Crystals of space group I-42d that contain tellurium, calculated lattice parameters a

The following table contains calculated lattice parameters a for 7 crystals of space group I-42d that contain tellurium. The calculations used LDA as implemented in VASP 6.6.1. The mean atomic mass given in the table derives from the formula alone.

```
crystal  a (Å)  mean atomic mass (u)
InCuTe2   6.12                 108.4
AgInTe2   6.36                 119.5
GaAgTe2   6.20                 108.2
AlAgTe2   6.22                  97.5
YAgTe2    6.43                 113.0
B2TeC     4.54                  40.3
AlCuTe2   5.95                  86.4
```

The lattice parameter a is largest for YAgTe2, at 6.43 Å, and smallest for B2TeC, at 4.54 Å. In general, the mean atomic mass is higher where the lattice parameter a is larger.

Although AlAgTe2 has a larger lattice parameter a than InCuTe2 (6.22 Å and 6.12 Å), its mean atomic mass of 97.5 u is lower than the 108.4 u of InCuTe2. Among the crystals, the 4 that contain silver average 6.30 Å in lattice parameter a, against 5.54 Å for the remainder.